### Band gaps across crystals that contain indium

The table lists the band gaps of 8 crystals that contain indium, calculated with rMGGAC in VASP 6.6.1. Relaxation of the structures was done earlier with r2SCAN, not with the method used here. Mean atomic masses come from the formulas, not from the calculations.

```
crystal           band gap (eV)  mean atomic mass (u)
AlIn2P3 (P3m1)              2.0                  58.3
GaInP2 (P-4m2)              2.1                  61.6
InP (WC type)               0.0                  72.9
InP (P4_2/mnm)              2.0                  72.9
AlIn2As3 (P3m1)             1.7                  80.2
InAuS2 (R-3m)               1.9                  94.0
In3Ni2Au (Cmmm)             0.0                 109.8
InTe (rock salt)            0.0                 121.2
```

On the whole, the mean atomic mass is lower where the band gap is larger. One exception is InAuS2 compared with InP (WC type): a larger band gap (1.9 eV against 0.0 eV), but a higher mean atomic mass (94.0 u against 72.9 u).